In this section we compare 20 crystals of two elements. With PBEsol in SIESTA, we calculate their mean nearest-neighbour distance, formation energy and density, which the table lists. We do not calculate the mean atomic mass. We take it from the formula of each crystal.

| crystal | structure | mean nearest-neighbour distance (Å) | formation energy (eV/atom) | density (g/cm³) | mean atomic mass (u) |
|---|---|---|---|---|---|
| ZrTe | zinc blende | 2.79 | −0.008 | 5.414 | 109.41 |
| Au2Sn | I4/mmm | 2.88 | −0.103 | 14.610 | 170.88 |
| Al3Cu | Cmmm | 2.73 | −0.047 | 4.075 | 36.12 |
| ZrO2 | rutile | 2.10 | −3.543 | 5.348 | 41.07 |
| Y2Se3 | Immm | 2.83 | −1.959 | 4.875 | 82.95 |
| HfO2 | P4_2/mnm | 2.08 | −3.661 | 9.419 | 70.16 |
| GaGe | wurtzite | 2.45 | 0.185 | 5.166 | 71.18 |
| TaW6 | Fmmm | 2.73 | −0.036 | 19.024 | 183.43 |
| AsTe | rock salt | 2.96 | 0.071 | 6.514 | 101.26 |
| SnPb3 | I-42d | 3.13 | 0.082 | 10.006 | 185.08 |
| AuSn4 | I4_1/a | 2.89 | −0.052 | 8.691 | 134.36 |
| Zn4As3 | R-3m | 2.57 | 0.109 | 6.582 | 69.47 |
| NbPt | Pmma | 2.78 | −0.668 | 14.987 | 143.99 |
| TaGe | P6_3/mmc | 2.54 | 0.433 | 9.772 | 126.79 |
| Cu2Pt3 | P-3m1 | 2.48 | 0.213 | 16.143 | 142.47 |
| Ge3Sn | P-3m1 | 2.52 | 0.050 | 5.309 | 84.15 |
| TaMo7 | P4/mmm | 2.72 | −0.068 | 11.302 | 106.57 |
| Lu4O | Pm-3m | 2.56 | −1.174 | 11.284 | 143.18 |
| La2O3 | R-3c | 2.39 | −3.593 | 6.305 | 65.16 |
| NbP | NiAs type | 2.53 | −1.058 | 6.591 | 61.94 |

- As a rule, the table shows a higher mean atomic mass for crystals whose density is higher.
- Compared with ZrTe, HfO2 goes against the trend. It has a higher density, 9.419 g/cm³ instead of 5.414 g/cm³, and still its mean atomic mass of 70.16 u is lower than the 109.41 u of ZrTe.
- In ZrTe the atoms are heavier than in HfO2, but they also have more room, at 33.558 Å³ per atom against 12.370 Å³. Density is mean atomic mass divided by volume per atom, so the larger volume makes ZrTe the less dense of the two.
- NbP and Ge3Sn also break the trend. The density of NbP is higher (6.591 g/cm³ versus 5.309 g/cm³), yet NbP has a lower mean atomic mass, 61.94 u against 84.15 u.
- Why is Ge3Sn less dense than NbP when its atoms are heavier? Each atom in Ge3Sn takes up 26.320 Å³, while in NbP it takes up 15.604 Å³. With density given by mean atomic mass over volume per atom, the larger volume wins.
- The 3 crystals that contain tantalum have a mean density of 13.366 g/cm³, while the others average 8.313 g/cm³.